## Screening crystals that contain nitrogen by minimum optical phonon frequency, Young's modulus and maximum zone-centre phonon frequency without LO shift

The minimum optical phonon frequency, Young's modulus and maximum zone-centre phonon frequency without LO shift shown below for 19 crystals that contain nitrogen were calculated with PET-MAD-S 1.6, with every run done in UPET.

<table>
<tr><th>crystal</th><th>min. optical phonon at Γ (cm⁻¹)</th><th>Young's modulus (GPa)</th><th>max. phonon at Γ, no LO shift (cm⁻¹)</th></tr>
<tr><td>TaRuCN (P4/mmm)</td><td>−140.39</td><td>189</td><td>431.58</td></tr>
<tr><td>Zr2CN (P4/mmm)</td><td>188.46</td><td>381</td><td>476.18</td></tr>
<tr><td>RbWN2F (P4/mmm)</td><td>−547.75</td><td>274</td><td>497.02</td></tr>
<tr><td>TaNb3N4 (Cmmm)</td><td>−311.34</td><td>214</td><td>513.90</td></tr>
<tr><td>VW2N3 (R32)</td><td>166.94</td><td>390</td><td>554.83</td></tr>
<tr><td>Zr2HfCN2 (Immm)</td><td>134.62</td><td>366</td><td>555.65</td></tr>
<tr><td>YGaN2 (P4/mmm)</td><td>−244.95</td><td>293</td><td>559.30</td></tr>
<tr><td>YIn2N3 (P-3m1)</td><td>103.63</td><td>241</td><td>573.29</td></tr>
<tr><td>TiMo3N2 (Imm2)</td><td>157.13</td><td>288</td><td>597.88</td></tr>
<tr><td>Ga3InSb2N2 (R3m)</td><td>32.18</td><td>61</td><td>608.34</td></tr>
<tr><td>YScIn2N4 (P3m1)</td><td>78.79</td><td>105</td><td>631.98</td></tr>
<tr><td>Sc7InN8 (Cmmm)</td><td>131.75</td><td>361</td><td>633.38</td></tr>
<tr><td>Nb2MoN3 (Cmcm)</td><td>165.76</td><td>401</td><td>637.59</td></tr>
<tr><td>Sc2Nb2CN3 (R-3m)</td><td>123.48</td><td>337</td><td>675.66</td></tr>
<tr><td>Sc5GaN6 (P2/m)</td><td>79.34</td><td>353</td><td>679.51</td></tr>
<tr><td>Al4P3N (R3m)</td><td>95.44</td><td>131</td><td>705.84</td></tr>
<tr><td>Ta2Nb3N5 (Cm)</td><td>158.62</td><td>509</td><td>710.94</td></tr>
<tr><td>TaNb2CN2 (P-6m2)</td><td>127.50</td><td>474</td><td>725.36</td></tr>
<tr><td>HfSi2Ge3N8 (C2)</td><td>104.65</td><td>232</td><td>933.91</td></tr>
</table>

Where the Young's modulus is higher, the minimum optical phonon frequency is usually higher too. Compare RbWN2F and YScIn2N4. The Young's modulus of RbWN2F (274 GPa) is higher than that of YScIn2N4 (105 GPa), but the minimum optical phonon frequency of RbWN2F (−547.75 cm⁻¹) is lower than that of YScIn2N4 (78.79 cm⁻¹). Some frequencies in the table are listed as negative. By convention, these are imaginary frequencies, and they show that the structure, as given, is not stable.